**Crystals with the zinc-blende structure and their calculated elastic constant C44 and lattice parameter a**

The following table reports calculated elastic constant C44 and lattice parameter a for 7 crystals with the zinc-blende structure. The calculations were made with SevenNet-0+D3(BJ), and SevenNet 0.13.0 was used throughout.

| crystal | C44 (GPa) | a (Å) |
|---|---|---|
| ZnO | 59 | 4.597 |
| HgTe | 10 | 6.559 |
| CdO | 27 | 5.107 |
| HgS | 13 | 5.927 |
| HgSe | 12 | 6.186 |
| BeO | 197 | 3.795 |
| MgO | 77 | 4.579 |

The highest elastic constant C44 in the table belongs to BeO (197 GPa). The lowest is that of HgTe (10 GPa). The ranking by lattice parameter a is the exact reverse of the ranking by elastic constant C44. Of the crystals listed, 4 contain oxygen. Their mean elastic constant C44 is 90 GPa, compared with 12 GPa for the others. In the series HgS 13 GPa, HgSe 12 GPa, HgTe 10 GPa, only one element changes, descending one group of the periodic table, and the elastic constant C44 decreases at each step.